The table lists minimum optical phonon frequency, Debye temperature and density for 9 crystals of space group R-3m that contain sulfur, calculated with PET-OMAD-S in UPET.

| crystal | min. optical phonon at Γ (cm⁻¹) | elastic Debye temperature (K) | density (g/cm³) |
|---|---|---|---|
| SiGe3S8 | 95.4 | 421.4 | 3.8 |
| LiMoS2 | 214.6 | 401.8 | 4.7 |
| Ge4TeS3 | -93.6 | 316.0 | 5.2 |
| Cd4TeS3 | 51.0 | 254.7 | 6.5 |
| CuSbS2 | 51.4 | 250.7 | 5.8 |
| PbSnS2 | 42.5 | 226.1 | 6.6 |
| CsLuS2 | 52.3 | 209.8 | 5.7 |
| Pb8TeSeS6 | 21.8 | 197.9 | 7.9 |
| In2TeS | 76.9 | 188.7 | 6.4 |

The Debye temperature ranges from 188.7 K for In2TeS to 421.4 K for SiGe3S8. A higher density mostly comes with a lower Debye temperature. Exceptions exist, among them Cd4TeS3 and CsLuS2. The density of Cd4TeS3 is higher (6.5 g/cm³ versus 5.7 g/cm³), while its Debye temperature is higher (254.7 K versus 209.8 K). Negative entries in the table mark imaginary frequencies. They show that this form of the structure is not stable.